Mean nearest-neighbour distance and minimum direct gap for crystals that contain hafnium

For 8 crystals that contain hafnium, the table lists mean nearest-neighbour distance and minimum direct gap as calculated at the PBE+D3(BJ) level in GPAW. I did not calculate the mean atomic mass. It follows from the chemical formula.

```
crystal     structure  mean nearest-neighbour distance (Å)  mean atomic mass (u)  minimum direct gap (eV)
HfCl4            C2/c                               2.3860                 64.06                      3.8
HfSn3S8         P-3m1                               2.5667                 65.92                      0.6
HfS2             Pa-3                               2.5543                 80.87                      0.7
ZrHf3Se2S6         Pm                               2.5609                 81.42                      0.7
HfPt2S6         P-31m                               2.4237                 84.56                      1.0
Hf5Se4S6        P-3m1                               2.5749                 93.38                      1.3
Hf2Se3S         P-3m1                               2.6261                104.33                      1.2
HfTiI8             C2                               2.7129                124.16                      1.0
```

As a rule, a higher mean atomic mass goes with a larger mean nearest-neighbour distance in this table, with some exceptions. HfPt2S6 and HfSn3S8 go against this: HfPt2S6 has the higher mean atomic mass of the two (84.56 u against 65.92 u), yet its mean nearest-neighbour distance is smaller (2.4237 Å against 2.5667 Å).